### Surface energy and mean nearest-neighbour distance computed for films with (0001) faces

For 7 films with (0001) faces, the surface energy and mean nearest-neighbour distance given below were obtained from CHGNet 0.3.0+D3(BJ) calculations performed with the chgnet package.

```
crystal       crystal structure    film  surface energy (J/m²)  mean nearest-neighbour distance (Å)
Te(0001)                 P3_121   8.0 Å                   0.19                                2.870
Ga2Se3(0001)             P6_122   9.6 Å                   0.25                                2.415
In2O3(0001)                R-3c   9.8 Å                   1.07                                2.092
LiNbO3(0001)                R-3  14.2 Å                   0.49                                1.929
Ga2O3(0001)                R-3c   9.0 Å                   0.90                                1.887
Ge3N4(0001)              P6_3/m   7.7 Å                   1.67                                1.814
Si3N4(0001)              P6_3/m   5.8 Å                   2.60                                1.672
```

Of all entries, Te(0001) shows the largest mean nearest-neighbour distance, 2.870 Å, and Si3N4(0001) the smallest, 1.672 Å. As a rule, though not without exceptions, crystals whose surface energy is higher have a smaller mean nearest-neighbour distance. An exception is In2O3(0001): its surface energy (1.07 J/m²) is higher than that of LiNbO3(0001) (0.49 J/m²), yet its mean nearest-neighbour distance (2.092 Å) is larger than that of LiNbO3(0001) (1.929 Å).